This table gives calculated values of the maximum zone-centre phonon frequency without LO shift, volume per atom and formation energy for 12 crystals of space group P4/mmm. All values come from SevenNet-l3i5 calculations run in SevenNet 0.13.0.

| crystal | max. phonon at Γ, no LO shift (cm⁻¹) | volume per atom (Å³) | formation energy (eV/atom) |
|---|---|---|---|
| Mg3Ag2P2Te | 265 | 19.985 | -0.3220 |
| ScAlSb2 | 202 | 25.267 | -0.4004 |
| CsKSn2I6 | 115 | 49.177 | -1.0142 |
| HfSn2Pb3O9 | 716 | 14.143 | -1.7562 |
| Mg2ZrSnO6 | 839 | 13.567 | -1.9532 |
| HfSnPb2O6 | 718 | 14.189 | -1.9630 |
| Ca2NbBiO6 | 678 | 15.176 | -2.0578 |
| Sr2SbF | 148 | 29.842 | -2.0785 |
| CsZr2InO6 | 745 | 14.892 | -2.2704 |
| Cs2TaNbO6 | 597 | 14.373 | -2.2751 |
| BaNb2PbO6 | 535 | 14.145 | -2.3413 |
| SrCa2Zr3O9 | 790 | 14.547 | -3.1025 |

The highest maximum zone-centre phonon frequency without LO shift in the table belongs to Mg2ZrSnO6 and the lowest maximum zone-centre phonon frequency without LO shift to CsKSn2I6. On the whole, the volume per atom falls as the maximum zone-centre phonon frequency without LO shift rises: where the maximum zone-centre phonon frequency without LO shift is higher, the volume per atom is mostly smaller. One exception is CsZr2InO6, whose maximum zone-centre phonon frequency without LO shift of 745 cm⁻¹ is higher than the 535 cm⁻¹ of BaNb2PbO6, whilst its volume per atom, 14.892 Å³, is larger than 14.145 Å³. Among the crystals in the table, 8 contain oxygen. Their mean maximum zone-centre phonon frequency without LO shift is 702 cm⁻¹, compared with 182 cm⁻¹ for all others.

Keep in mind that these results do not show whether every crystal here can actually be made, and some are known only from calculations.